### Calculated change in volume per atom and gap between filled and empty levels of point defects in crystals that contain silicon

For 17 point defects in crystals that contain silicon, the change in volume per atom and gap between filled and empty levels were calculated with HISS in the unnamed plane-wave code and are given in the table.

| crystal | crystal structure | defect | change in volume (%) | gap between filled and empty levels (eV) |
|---|---|---|---|---|
| HfSiO4 | I4_1/amd | 25% V | −3.0 | 4.3 |
| CdSiP2 | I-42d | Mo-doped, cell of 40 atoms | −0.9 | 1.6 |
| Ag2SiTe3 | Cmc2_1 | Au-doped, cell of 36 atoms | −0.4 | 1.6 |
| BaSi2 | Pnma | Mn-doped, cell of 24 atoms | 0.3 | 0.7 |
| Mg2SiO4 | P-3m1 | Ga-doped, cell of 42 atoms | 1.3 | 1.0 |
| Si | Cmcm | Mo-doped, cell of 36 atoms | 1.3 | 1.0 |
| MgSiO3 | Cmcm | B-doped, cell of 60 atoms | 1.4 | 3.2 |
| Si3N4 | P6_3/m | Ir-doped, cell of 42 atoms | 1.4 | 2.4 |
| Y2Si2O7 | P2_1/m | Ga-doped, cell of 44 atoms | 1.7 | 2.1 |
| Si2N2O | Cmc2_1 | Co-doped, cell of 40 atoms | 1.8 | 2.4 |
| CuAgHgSiSe4 | I-4 | Bi-doped, cell of 32 atoms | 2.1 | 0.0 |
| TiFe4Si3 | P4/mmm | Sn-doped, cell of 32 atoms | 2.8 | 1.6 |
| SiC | P6_3mc | Nb-doped, cell of 32 atoms | 2.8 | 0.0 |
| In2Si2O7 | C2/m | As-doped, cell of 44 atoms | 3.6 | 2.6 |
| CdSiSnO5 | C2/c | In-doped, cell of 32 atoms | 3.8 | 2.0 |
| SiO2 | Ibam | 4.17% Se | 4.7 | 6.2 |
| CaSiO3 | cubic perovskite | Bi-doped, cell of 40 atoms | 8.9 | 1.3 |

The table shows no clear relation between the change in volume per atom and the gap between filled and empty levels. Among these crystals, the change in volume per atom is largest for Bi-doped CaSiO3 (8.9 %) and smallest for HfSiO4 with 25% V (−3.0 %).